For 13 point defects in crystals that contain selenium, change in volume per atom, density of states near the Fermi level and distance to the site's neighbours were calculated with PBE+D3(BJ) using GPAW 26.7.0. The results are given below.

```
crystal     crystal structure                                             defect  change in volume (%)  DOS within 0.4 eV of the Fermi level (states/eV per atom)  mean distance to neighbours (Å)
NbWSe2S2                P-6m2                                              25% N                  -6.0                                                        0.3                            2.041
HfTiTe2Se2               P3m1                                             25% As                  -2.9                                                        0.4                            2.667
Hf4Te5Se3                P3m1                                            16.7% P                  -1.9                                                        0.3                            2.563
ZrTiSe2S2               P-3m1                                            12.5% P                  -1.5                                                        0.2                            2.435
VMoSeS3                  P3m1                                            8.33% P                  -0.5                                                        0.3                            2.367
NbMoSe3S                 P3m1                         As-doped, cell of 36 atoms                   0.1                                                        0.4                            2.571
TaWSe2S2                 P3m1                         Cl-doped, cell of 24 atoms                   0.3                                                        0.3                            2.554
TaSe2               CdI2 type     25% Al, −3% biaxial strain in the (0001) plane                   0.4                                                        0.3                            2.513
Pt3Se5S                  P3m1                                              5% Cl                   0.5                                                        0.3                            2.568
Sn2TeSeS2                P3m1  25% Bi, −0.75% biaxial strain in the (0001) plane                   2.1                                                        0.3                            2.991
Pt2TeSeS2                  Pm                          I-doped, cell of 24 atoms                   2.2                                                        0.3                            2.690
PtSeS                    P3m1                                             20% Bi                   2.5                                                        0.3                            2.751
Ta2Se                  P4/nmm                         Br-doped, cell of 24 atoms                   3.4                                                        0.6                            3.003
```

- The distance to the site's neighbours ranges from 2.041 Å for NbWSe2S2 with 25% N to 3.003 Å for Br-doped Ta2Se.
- Where the distance to the site's neighbours is larger, the change in volume per atom is usually larger too.
- HfTiTe2Se2 with 25% As and TaSe2 with 25% Al do not follow this tendency. HfTiTe2Se2 with 25% As has the larger distance to the site's neighbours (2.667 Å against 2.513 Å), but its change in volume per atom is smaller (-2.9 % against 0.4 %).
- The distance to the site's neighbours of HfTiTe2Se2 with 25% As (2.667 Å) is close to that of I-doped Pt2TeSeS2 (2.690 Å), while their changes in volume per atom are -2.9 % and 2.2 %.